The table lists maximum zone-centre phonon frequency without LO shift, mean nearest-neighbour distance and minimum optical phonon frequency for 9 crystals that contain iridium, calculated at the vdW-DF-cx level with SIESTA.

| crystal | structure | max. phonon at Γ, no LO shift (cm⁻¹) | mean nearest-neighbour distance (Å) | min. optical phonon at Γ (cm⁻¹) |
|---|---|---|---|---|
| InCuAgIr | Pmmm | 215 | 2.7468 | 107.84 |
| RhIr | P4/mmm | 221 | 2.6945 | 172.76 |
| CuIr | WC type | 246 | 2.6441 | 99.18 |
| CuIr | P4/mmm | 251 | 2.6393 | 164.77 |
| MgIr2Ge | Heusler | 358 | 2.6518 | 140.99 |
| MgIr2Si | Heusler | 385 | 2.5993 | 156.22 |
| KLuIrO4 | I4mm | 716 | 2.0710 | −69.21 |
| IrO2 | rutile | 763 | 1.9552 | 156.16 |
| TiIrO4 | Cmmm | 776 | 1.9731 | 12.04 |

Crystals with a higher maximum zone-centre phonon frequency without LO shift mostly have a smaller mean nearest-neighbour distance, though not without exception. Compare MgIr2Ge with CuIr (WC type): the maximum zone-centre phonon frequency without LO shift is 358 cm⁻¹ against 246 cm⁻¹, while the mean nearest-neighbour distance is 2.6518 Å against 2.6441 Å, so the mean nearest-neighbour distance of MgIr2Ge is larger despite its higher maximum zone-centre phonon frequency without LO shift. The mean nearest-neighbour distance of InCuAgIr, 2.7468 Å, is the largest mean nearest-neighbour distance listed, while that of IrO2, 1.9552 Å, is the smallest mean nearest-neighbour distance.

Where the phonon table shows a negative frequency, the frequency is imaginary. This indicates that the crystal is not stable in the listed structure.